# Table of maximum shift of a host atom and outward shift of the neighbours for titanium vacancies

This table collects calculated values of maximum shift of a host atom and outward shift of the neighbours for 8 titanium vacancies. The calculations used GFN1-xTB as implemented in tblite.

| crystal | crystal structure | defect | max. shift of a host atom (Å) | mean outward shift of neighbours (Å) |
|---|---|---|---|---|
| Ti | hcp | Ti vacancy, +2.4% biaxial strain in the (0001) plane, cell of 35 atoms | 0.0 | -0.004 |
| Ti3WN4 | P-3m1 | Ti vacancy (site 2 of 2), cell of 31 atoms | 0.2 | 0.042 |
| Ti8C5 | R-3m | Ti vacancy (4-fold site), cell of 25 atoms | 0.1 | 0.071 |
| Ti4CN | Cmmm | Ti vacancy (next to 1 C and 2 N), cell of 23 atoms | 0.1 | 0.091 |
| HfTi3N4 | P4/mmm | Ti vacancy (site 1 of 2), cell of 31 atoms | 0.2 | 0.103 |
| Ti3AlO6 | R3 | Ti vacancy (site 1 of 3), cell of 39 atoms | 0.3 | 0.172 |
| TiSeS | – | Ti vacancy, sheet, cell of 35 atoms | 0.9 | 0.290 |
| Ti3SeS5 | – | Ti vacancy (next to 6 S), sheet, cell of 26 atoms | 1.6 | 0.339 |

As a rule, a larger outward shift of the neighbours goes with a larger maximum shift of a host atom, though the rule need not hold for every pair. Compare the Ti vacancy in Ti4CN with the Ti vacancy in Ti3WN4. The outward shift of the neighbours is 0.091 Å for the Ti vacancy in Ti4CN and 0.042 Å for the Ti vacancy in Ti3WN4. The maximum shift of a host atom, however, is 0.1 Å for the Ti vacancy in Ti4CN and 0.2 Å for the Ti vacancy in Ti3WN4, so it is smaller for the Ti vacancy in Ti4CN. Of all crystals in the table, the Ti vacancy in Ti3SeS5 has the largest maximum shift of a host atom, at 1.6 Å. The smallest maximum shift of a host atom belongs to the Ti vacancy in Ti, at 0.0 Å.